**Values of Fermi velocity and density of states near the Fermi level for crystals of two elements**

The 7 crystals of two elements below are listed with their Fermi velocity and density of states near the Fermi level, computed by SCAN+rVV10 in VASP 6.6.1. All calculations use structures previously relaxed with r2SCAN. The column of mean atomic mass is obtained directly from the composition.

```json
[
  {"crystal": "Ag3Sn", "structure": "I4/mmm", "mean Fermi velocity (×10⁵ m/s)": 9.51, "DOS within 0.2 eV of the Fermi level (states/eV per atom)": 0.27, "mean atomic mass (u)": 110.6},
  {"crystal": "NbPd2", "structure": "Immm", "mean Fermi velocity (×10⁵ m/s)": 5.67, "DOS within 0.2 eV of the Fermi level (states/eV per atom)": 0.60, "mean atomic mass (u)": 101.9},
  {"crystal": "TaPd2", "structure": "Immm", "mean Fermi velocity (×10⁵ m/s)": 5.37, "DOS within 0.2 eV of the Fermi level (states/eV per atom)": 0.55, "mean atomic mass (u)": 131.3},
  {"crystal": "Pd2Mo", "structure": "Immm", "mean Fermi velocity (×10⁵ m/s)": 4.80, "DOS within 0.2 eV of the Fermi level (states/eV per atom)": 0.65, "mean atomic mass (u)": 102.9},
  {"crystal": "TiPd2", "structure": "Immm", "mean Fermi velocity (×10⁵ m/s)": 4.15, "DOS within 0.2 eV of the Fermi level (states/eV per atom)": 0.48, "mean atomic mass (u)": 86.9},
  {"crystal": "Ni3Sn", "structure": "I4/mmm", "mean Fermi velocity (×10⁵ m/s)": 4.00, "DOS within 0.2 eV of the Fermi level (states/eV per atom)": 0.64, "mean atomic mass (u)": 73.7},
  {"crystal": "Ni3Si", "structure": "Cu3Au type", "mean Fermi velocity (×10⁵ m/s)": 1.57, "DOS within 0.2 eV of the Fermi level (states/eV per atom)": 0.54, "mean atomic mass (u)": 51.0}
]
```

The Fermi velocity ranges from 1.57 ×10⁵ m/s for Ni3Si to 9.51 ×10⁵ m/s for Ag3Sn. The table shows a broad positive relation between mean atomic mass and Fermi velocity: a higher mean atomic mass usually accompanies a higher Fermi velocity. An exception is TaPd2: its mean atomic mass is higher than that of Ag3Sn (131.3 u against 110.6 u), yet its Fermi velocity is lower (5.37 ×10⁵ m/s against 9.51 ×10⁵ m/s).